Set: 9 films with (010) faces. Quantities: band gap, mean nearest-neighbour distance and electron affinity. Source: PBE calculations in VASP.

| crystal | crystal structure | film | band gap (eV) | mean nearest-neighbour distance (Å) | electron affinity (eV) |
|---|---|---|---|---|---|
| Al2GaP3(010) | Imm2 | 11.7 Å | 1.308 | 2.36 | 4.244 |
| Mg2ZnO3(010) | C2/m | 4.5 Å | 0.894 | 2.03 | 4.024 |
| CsRbLu2Se4(010) | C2/m | 6.3 Å | 1.462 | 2.94 | 2.431 |
| CsRbAu2Se2(010) | – | 11 Å, Rb at the surface | 1.533 | 2.82 | 2.501 |
| Sb2Te2S(010) | C2/m | 8.3 Å | 1.054 | 2.63 | 3.946 |
| Si4SeO7(010) | – | 9 Å, Se at the surface | 0.667 | 1.64 | 5.036 |
| MgSiSb2(010) | Pna2_1 | 9.0 Å | 0.815 | 2.63 | 4.095 |
| Li2AlGaO4(010) | C2/m | 4.3 Å | 1.918 | 1.88 | 3.425 |
| TlAgSe(010) | Pnma | 9.4 Å | 1.278 | 2.78 | 3.549 |

The electron affinity spans from 2.431 eV for CsRbLu2Se4(010) to 5.036 eV for Si4SeO7(010). A larger band gap usually goes with a smaller electron affinity in this table. Not all pairs follow the trend. Al2GaP3(010) has a larger band gap than Mg2ZnO3(010) (1.308 eV vs. 0.894 eV). Its electron affinity is larger, though: 4.244 eV vs. 4.024 eV. The same break in the trend appears for Li2AlGaO4(010) and CsRbLu2Se4(010). The band gap of Li2AlGaO4(010) (1.918 eV) is larger than that of CsRbLu2Se4(010) (1.462 eV). Even so, the electron affinity of Li2AlGaO4(010) (3.425 eV) is larger than that of CsRbLu2Se4(010) (2.431 eV).